## Point defects in crystals that contain oxygen and their calculated gap between filled and empty levels and defect formation energy

The gap between filled and empty levels and defect formation energy of 10 point defects in crystals that contain oxygen were calculated with PBE, using the unnamed plane-wave code, and are collected in the table.

| crystal | crystal structure | defect | gap between filled and empty levels (eV) | defect formation energy (eV) |
|---|---|---|---|---|
| TaNb2BiO10 | Amm2 | Ta-on-Nb antisite (site 2 of 2), cell of 28 atoms | 1.195 | -0.57 |
| Zn2In2CdO6 | R3m | In-on-Cd antisite, cell of 44 atoms | 0.000 | -0.85 |
| Na2O | antifluorite | Cu interstitial, cell of 49 atoms | 0.000 | 3.07 |
| YTaO4 | P2/c | O vacancy (3-fold site), cell of 23 atoms | 1.083 | 6.50 |
| Al2O3 | R-3c | Al vacancy, cell of 39 atoms | 0.000 | 11.62 |
| In4AsPO10 | P1 | In vacancy (site 4 of 4), cell of 31 atoms | 0.000 | 4.74 |
| ScGaO3 | Cm | Sc vacancy (6-fold site), cell of 29 atoms | 0.106 | 11.90 |
| Li2MgMn3O8 | R-3m | Mn-on-Li antisite, cell of 28 atoms | 0.000 | 1.57 |
| ZnSn2O3 | – | O vacancy (next to 1 Sn and 3 Zn), sheet, cell of 35 atoms | 1.828 | 3.24 |
| TaCuO3 | Cmcm | O vacancy (2-fold site), cell of 29 atoms | 1.317 | 5.27 |

The 3 crystals that contain tantalum have a mean gap between filled and empty levels of 1.198 eV, the others one of 0.276 eV. In this set, gap between filled and empty levels and defect formation energy do not appear to be related in any clear way.

All defects are taken as neutral. Their energies are given for atoms exchanged with the pure elements.